## Crystals of space group P4/mmm that contain oxygen: effective electron mass and minimum direct gap

For 7 crystals of space group P4/mmm that contain oxygen, the effective electron mass and minimum direct gap were calculated with PBEsol, using VASP 6.6.1, and are given below. Before these calculations, all structures had been relaxed with PBE. The mean atomic mass in the table was not a result of the calculations but followed from the formula.

| crystal | electron mass (mₑ) | mean atomic mass (u) | minimum direct gap (eV) |
|---|---|---|---|
| Ca2ZrHfO6 | 0.5 | 44.59 | 3.7 |
| Sr2HfTiO6 | 0.6 | 49.76 | 2.4 |
| ZrSnPb2O6 | 0.3 | 72.03 | 2.3 |
| LiZr2BiO6 | 0.4 | 49.44 | 2.3 |
| Ca2ZrPbO6 | 0.3 | 47.46 | 2.1 |
| SrSn2PbO6 | 0.2 | 62.82 | 1.8 |
| Sr2GaAgO4 | 0.3 | 52.10 | 1.6 |

No crystal in the table had a minimum direct gap above that of Ca2ZrHfO6, which was 3.7 eV, or below that of Sr2GaAgO4, which was 1.6 eV. Crystals with a larger minimum direct gap mostly had a larger effective electron mass as well. The tendency did not hold for Ca2ZrHfO6 and Sr2HfTiO6. Ca2ZrHfO6 had a minimum direct gap of 3.7 eV and an effective electron mass of 0.5 mₑ, while Sr2HfTiO6 had 2.4 eV and 0.6 mₑ, so the larger minimum direct gap came with the smaller effective electron mass.